Here we look at 11 point defects in crystals that contain nitrogen. Their density of states near the Fermi level and defect formation energy were calculated in VASP 6.6.1 with LDA, and the table below shows the results.

| crystal | crystal structure | defect | DOS within 0.4 eV of the Fermi level (states/eV per atom) | defect formation energy (eV) |
|---|---|---|---|---|
| Ti2InN | P6_3/mmc | In-on-Ti antisite, cell of 32 atoms | 0.49 | 4.1 |
| Hf5CN4 | R-3m | N vacancy (site 1 of 2), cell of 29 atoms | 0.27 | 4.0 |
| TaNbN2 | Imm2 | Ta vacancy, cell of 31 atoms | 0.22 | 3.9 |
| MoN | P6_3mc | O interstitial, cell of 49 atoms | 0.38 | 3.2 |
| TiN | I4/mmm | N vacancy, −4.5% biaxial strain in the (001) plane, cell of 31 atoms | 0.37 | 3.0 |
| HfNbCN | R3m | N vacancy, cell of 27 atoms | 0.34 | 3.0 |
| Cu2IN | I-4m2 | Cu vacancy, cell of 35 atoms | 0.62 | 1.7 |
| Ti2CN | R-3m | C vacancy, cell of 31 atoms | 0.33 | 1.0 |
| ZrTiN2 | P4/mmm | Zr-on-Ti antisite, cell of 32 atoms | 0.37 | −0.2 |
| TaMoN2 | P-3m1 | Ta-on-Mo antisite, cell of 36 atoms | 0.35 | −1.2 |
| Al2Ga2PN3 | Pmm2 | Al-on-Ga antisite (next to 4 N), cell of 32 atoms | 0.05 | −1.7 |

As for the defect formation energy, the two ends of the range are marked by the In-on-Ti antisite in Ti2InN with 4.1 eV and by the Al-on-Ga antisite in Al2Ga2PN3 with −1.7 eV. Knowing the density of states near the Fermi level of a crystal here tells you little about its defect formation energy, since the two show no clear connection.

All defects here are neutral, and their energies refer to atoms exchanged with the pure elements.